Listed below are 7 crystals of three elements with their Fermi velocity and density of states at the Fermi level, as computed with LAK in VASP. Structural relaxation preceded these calculations and was performed with PBE. Unlike the other columns, the mean atomic mass is obtained directly from the formula and not from the calculations.

```
crystal,structure,mean Fermi velocity (×10⁵ m/s),mean atomic mass (u),DOS at the Fermi level (states/eV per atom)
AgHgPd2,C2/m,5.93,130.3,0.455
WMoSb2,P-3m1,3.84,130.8,0.456
AgAuPd2,C2/m,5.51,129.4,0.503
TiWN2,P3m1,3.18,64.9,0.543
NbVSi2,Cmmm,5.40,50.0,0.588
VWSb2,P-3m1,2.29,119.6,1.145
MnWSb2,P-3m1,2.08,120.6,1.394
```

In general, the density of states at the Fermi level is lower where the Fermi velocity is higher. Contrary to this tendency, the density of states at the Fermi level of AgAuPd2 (0.503 states/eV per atom) is higher than that of WMoSb2 (0.456 states/eV per atom), even though the Fermi velocity of AgAuPd2 (5.51 ×10⁵ m/s) is higher than that of WMoSb2 (3.84 ×10⁵ m/s). Among the crystals, the 4 that contain tungsten average 2.85 ×10⁵ m/s in Fermi velocity, against 5.61 ×10⁵ m/s for the remainder.